Computed Fermi velocity, degree of spin polarisation near the Fermi level and volume per atom of crystals of three elements

Scope: 8 crystals of three elements. Quantities: Fermi velocity, degree of spin polarisation near the Fermi level and volume per atom. All were calculated with LDA in VASP 6.6.1.

| crystal | mean Fermi velocity (×10⁵ m/s) | degree of spin polarisation (%) | volume per atom (Å³) |
|---|---|---|---|
| LiFeS2 (P-3m1) | 1.39 | 78.28 | 13.33 |
| Co2AuSn (P4/mmm) | 1.94 | 57.15 | 13.67 |
| MnCrAl2 (Heusler) | 3.20 | 47.25 | 12.48 |
| VNiSi (half-Heusler) | 1.54 | 64.27 | 12.96 |
| Mn2FeCo (Pmmm) | 2.18 | 16.23 | 10.37 |
| FeNi2Pt (Pmmm) | 2.51 | 40.51 | 11.60 |
| NiMoSi (half-Heusler) | 2.01 | 7.13 | 13.89 |
| ZrCrN2 (R-3m) | 5.22 | 66.78 | 9.82 |

The trend is negative. Crystals whose Fermi velocity is higher usually show a smaller volume per atom. MnCrAl2 and Mn2FeCo go against this. MnCrAl2 has the higher Fermi velocity (3.20 ×10⁵ m/s against 2.18 ×10⁵ m/s), yet its volume per atom is larger: 12.48 Å³ against 10.37 Å³. The same kind of exception occurs for NiMoSi and LiFeS2. NiMoSi has the higher Fermi velocity, 2.01 ×10⁵ m/s compared with 1.39 ×10⁵ m/s. Its volume per atom, however, is larger, 13.89 Å³ compared with 13.33 Å³. The Fermi velocity ranges from 1.39 ×10⁵ m/s for LiFeS2 to 5.22 ×10⁵ m/s for ZrCrN2.